## A table of density of states near the Fermi level and net spin moment per atom for crystals that contain germanium

The table below lists the density of states near the Fermi level and net spin moment per atom of 8 crystals that contain germanium, calculated with LAK in VASP. The crystal structures were relaxed beforehand with another method, PBEsol.

| crystal | structure | DOS within 0.2 eV of the Fermi level (states/eV per atom) | net moment per atom (μB) |
|---|---|---|---|
| MnFe2CoGe2 | P3m1 | 0.55 | 1.3 |
| MnCo2Ge | Heusler | 0.34 | 1.3 |
| MnRh2Ge | Heusler | 0.25 | 1.3 |
| Co4PtGe | P-6m2 | 0.87 | 1.2 |
| NbMnGe | P-62m | 0.49 | 1.0 |
| Co4GeSn | P-6m2 | 1.03 | 0.9 |
| VGeSnC | P3m1 | 0.43 | 0.6 |
| CoPdGe | P4/nmm | 0.42 | 0.3 |

Take the 4 crystals that contain manganese. Their mean net spin moment per atom is 1.2 μB, against 0.8 μB for the others. Compare the net spin moment per atom and density of states near the Fermi level columns: no clear pattern links them.